Crystals of space group P6_3/mmc compared by minimum direct gaps

The minimum direct gaps shown here were calculated for 9 crystals of space group P6_3/mmc with GPAW 26.7.0 at the GLLB-SC level. The calculations start from structures that had already been relaxed with PBEsol. The mean atomic masses were not computed but derived from the formulas.

| crystal | minimum direct gap (eV) | mean atomic mass (u) |
|---|---|---|
| Si | 1.566 | 28.1 |
| ScN | 2.525 | 29.5 |
| BaPbO3 | 2.781 | 78.5 |
| Li3As | 2.910 | 23.9 |
| Li3P | 3.264 | 12.9 |
| AlAgO2 | 3.788 | 41.7 |
| Li3N | 4.371 | 8.7 |
| YAgO2 | 4.774 | 57.2 |
| RbO | 5.254 | 50.7 |

Compared crystal by crystal, mean atomic mass and minimum direct gap follow no recognizable pattern. The minimum direct gap ranges from 1.566 eV for Si to 5.254 eV for RbO. A mean minimum direct gap of 4.149 eV holds for the 4 crystals that contain oxygen. The rest average 2.927 eV. Down the group, the minimum direct gap decreases steadily: Li3N 4.371 eV, Li3P 3.264 eV, Li3As 2.910 eV.